# Distance to the site's neighbours and change in volume per atom of point defects in crystals that contain selenium: calculated values

This exercise uses calculated data for 9 point defects in crystals that contain selenium. The table gives distance to the site's neighbours and change in volume per atom, obtained with PBE+D3(BJ) in VASP 6.6.1.

```json
[
  {"crystal": "Sb2TeSe2", "crystal structure": "R3m", "defect": "14.3% I, −1% biaxial strain in the (0001) plane", "mean distance to neighbours (Å)": 3.1588, "change in volume (%)": 0.907},
  {"crystal": "Se", "crystal structure": "P3_221", "defect": "5.56% Sb", "mean distance to neighbours (Å)": 2.6650, "change in volume (%)": 0.336},
  {"crystal": "NbWSeS3", "crystal structure": "P3m1", "defect": "16.7% Br", "mean distance to neighbours (Å)": 2.6640, "change in volume (%)": 1.036},
  {"crystal": "GaInSe2", "crystal structure": "P-3m1", "defect": "Ge-doped, −1.2% biaxial strain in the (0001) plane, cell of 32 atoms", "mean distance to neighbours (Å)": 2.6010, "change in volume (%)": -0.150},
  {"crystal": "SnSeS", "crystal structure": "C2/m", "defect": "12.5% Nb", "mean distance to neighbours (Å)": 2.5706, "change in volume (%)": -1.388},
  {"crystal": "MoSe2", "crystal structure": "P6_3/mmc", "defect": "Ta-doped, −2% biaxial strain in the (0001) plane, cell of 24 atoms", "mean distance to neighbours (Å)": 2.5456, "change in volume (%)": -0.247},
  {"crystal": "TaSe2", "crystal structure": "CdI2 type", "defect": "25% P, −3% biaxial strain in the (0001) plane", "mean distance to neighbours (Å)": 2.4656, "change in volume (%)": -4.190},
  {"crystal": "Se2S7", "crystal structure": "P1", "defect": "12.5% As", "mean distance to neighbours (Å)": 2.2857, "change in volume (%)": -0.045},
  {"crystal": "MoSeS", "crystal structure": "P-3m1", "defect": "12.5% N, −3% biaxial strain in the (0001) plane", "mean distance to neighbours (Å)": 1.9842, "change in volume (%)": -0.843}
]
```

The change in volume per atom ranges from -4.190 % for TaSe2 with 25% P to 1.036 % for NbWSeS3 with 16.7% Br. So NbWSeS3 with 16.7% Br has the largest value, and TaSe2 with 25% P has the smallest. Next we compare the change in volume per atom with the distance to the site's neighbours. Crystals with a larger change in volume per atom mostly have a larger distance to the site's neighbours as well. An exception to the trend: Se2S7 with 12.5% As has a larger change in volume per atom than SnSeS with 12.5% Nb (-0.045 % against -1.388 %), but a smaller distance to the site's neighbours (2.2857 Å against 2.5706 Å).